# Crystals of space group R3m that contain phosphorus: Young's modulus, maximum zone-centre phonon frequency without LO shift and lattice parameter a

This table gives calculated values of the Young's modulus, maximum zone-centre phonon frequency without LO shift and lattice parameter a for 9 crystals of space group R3m that contain phosphorus, with every calculation done in SevenNet 0.13.0 at the SevenNet-0+D3(BJ) level.

| crystal | Young's modulus (GPa) | max. phonon at Γ, no LO shift (cm⁻¹) | a (Å) |
|---|---|---|---|
| Al2AsP | 86.8 | 406.70 | 3.928 |
| Al5As4P | 90.1 | 416.55 | 3.976 |
| GaIn4P5 | 69.1 | 352.20 | 4.106 |
| In5As4P | 54.7 | 313.78 | 4.280 |
| AlGa4As4P | 75.5 | 346.68 | 3.978 |
| Ga5As4P | 71.3 | 346.59 | 3.977 |
| Al2GaIn4P7 | 70.7 | 420.29 | 4.025 |
| AlGa4P5 | 73.3 | 391.89 | 3.849 |
| Al4GaSb2P3 | 59.9 | 442.66 | 4.012 |

At 90.1 GPa, the Young's modulus of Al5As4P is the highest in the table, whereas In5As4P has the lowest Young's modulus, with 54.7 GPa. The lattice parameter a and the Young's modulus appear to be inversely linked, since a larger lattice parameter a generally comes with a lower Young's modulus in this set. One exception can be seen when comparing Al5As4P with AlGa4P5. Although Al5As4P has the larger lattice parameter a (3.976 Å against 3.849 Å), its Young's modulus of 90.1 GPa is higher than that of AlGa4P5, which is 73.3 GPa.